**Table of distance to the site's neighbours and density of states near the Fermi level for point defects in crystals that contain aluminium**

The table below lists the distance to the site's neighbours and density of states near the Fermi level of 12 point defects in crystals that contain aluminium, all calculated with HSE06 in the unnamed plane-wave code.

```
crystal	crystal structure	defect	mean distance to neighbours (Å)	DOS within 0.4 eV of the Fermi level (states/eV per atom)
AlRh	CsCl type	Co-doped, cell of 32 atoms	2.53	0.20
Nb2AlMo2C3	P6_3/mmc	6.25% W	2.07	0.35
AlCo2Si2	P-3m1	Zn-doped, cell of 45 atoms	2.38	0.26
Al2Cu	I4/mcm	25% Ti	2.68	0.33
MnAl12	Im-3	Co-doped, cell of 52 atoms	2.66	0.24
Al5Mo	P6_322	V-doped, cell of 36 atoms	2.76	0.15
AlPt3	I4/mcm	Pb-doped, cell of 32 atoms	2.85	0.41
AlIr	CsCl type	6.25% Pb	2.68	0.37
AlRu	CsCl type	Li-doped, cell of 32 atoms	2.57	0.64
Al	I4/mmm	3.12% Ir	2.76	0.34
AlPt	P2_13	Au-doped, cell of 64 atoms	2.67	0.13
Al3Rh2Ru	P4/mmm	Pb-doped, cell of 24 atoms	2.66	0.16
```

The distance to the site's neighbours is largest for Pb-doped AlPt3 and smallest for Nb2AlMo2C3 with 6.25% W, at 2.85 Å and 2.07 Å respectively. Set against each other, the distance to the site's neighbours and the density of states near the Fermi level of these crystals show no clear connection. AlIr with 6.25% Pb and Au-doped AlPt have almost the same distance to the site's neighbours (2.68 Å and 2.67 Å), but their density of states near the Fermi level differs clearly: 0.37 states/eV per atom against 0.13 states/eV per atom.